### Crystals of three elements: minimum direct gap, mean nearest-neighbour distance and density

This table records the minimum direct gap, mean nearest-neighbour distance and density obtained for 9 crystals of three elements. All values were calculated with r2SCAN in VASP.

| crystal | structure | minimum direct gap (eV) | mean nearest-neighbour distance (Å) | density (g/cm³) |
|---|---|---|---|---|
| InAuO2 | R-3m | 1.35 | 2.0851 | 9.63 |
| Pb8TeSe7 | C2/m | 0.62 | 3.0924 | 8.06 |
| KPt2S3 | R-3m | 1.40 | 2.5048 | 6.27 |
| BaPtS3 | P6_3/mmc | 1.15 | 2.5868 | 5.98 |
| CdSiO3 | C2/m | 2.34 | 1.8079 | 5.84 |
| Al2GaN3 | P4/nmm | 3.07 | 2.0138 | 5.31 |
| Si2SnO6 | C2/c | 4.16 | 1.6593 | 4.11 |
| Al5InP6 | Cm | 1.88 | 2.3752 | 2.83 |
| Mg4SiGe | P4/mmm | 0.41 | 2.7438 | 2.58 |

Crystals with a larger mean nearest-neighbour distance mostly had a smaller minimum direct gap. One exception was Pb8TeSe7: its mean nearest-neighbour distance was larger than that of Mg4SiGe (3.0924 Å against 2.7438 Å), yet its minimum direct gap was larger (0.62 eV against 0.41 eV). Of the entries, 3 contain oxygen. Their mean minimum direct gap was 2.62 eV, compared with 1.42 eV for the others. Si2SnO6 had the largest minimum direct gap in the table (4.16 eV), and Mg4SiGe had the smallest minimum direct gap (0.41 eV).